Formation energy, density and lattice parameter a of crystals with the rock-salt structure

This table collects calculated formation energy, density and lattice parameter a for 7 crystals with the rock-salt structure, obtained with MS2 in VASP.

| crystal | formation energy (eV/atom) | density (g/cm³) | a (Å) |
|---|---|---|---|
| BiSb | 0.0236 | 8.9 | 6.277 |
| GeTe | -0.0800 | 6.5 | 5.898 |
| GeS | -0.1841 | 4.5 | 5.383 |
| YN | -1.8607 | 5.9 | 4.883 |
| HfN | -1.8486 | 14.1 | 4.496 |
| TaO | -0.9485 | 14.8 | 4.456 |
| GeSe | -0.1875 | 5.8 | 5.582 |

BiSb has the largest lattice parameter a in the set, 6.277 Å, while TaO has the smallest lattice parameter a, 4.456 Å. A larger lattice parameter a mostly goes with a higher formation energy in this table.

YN and TaO are one exception to this tendency: YN has the larger lattice parameter a (4.883 Å against 4.456 Å), yet its formation energy is lower (-1.8607 eV/atom against -0.9485 eV/atom). The series GeS 5.383 Å, GeSe 5.582 Å, GeTe 5.898 Å shows a lattice parameter a that rises with every step down the group. Crystals that contain germanium, 3 in number, have a mean lattice parameter a of 5.621 Å, while the rest average 5.028 Å. The lattice parameter a is almost equal for HfN and TaO, at 4.496 Å and 4.456 Å. Their formation energies differ clearly, at -1.8486 eV/atom and -0.9485 eV/atom.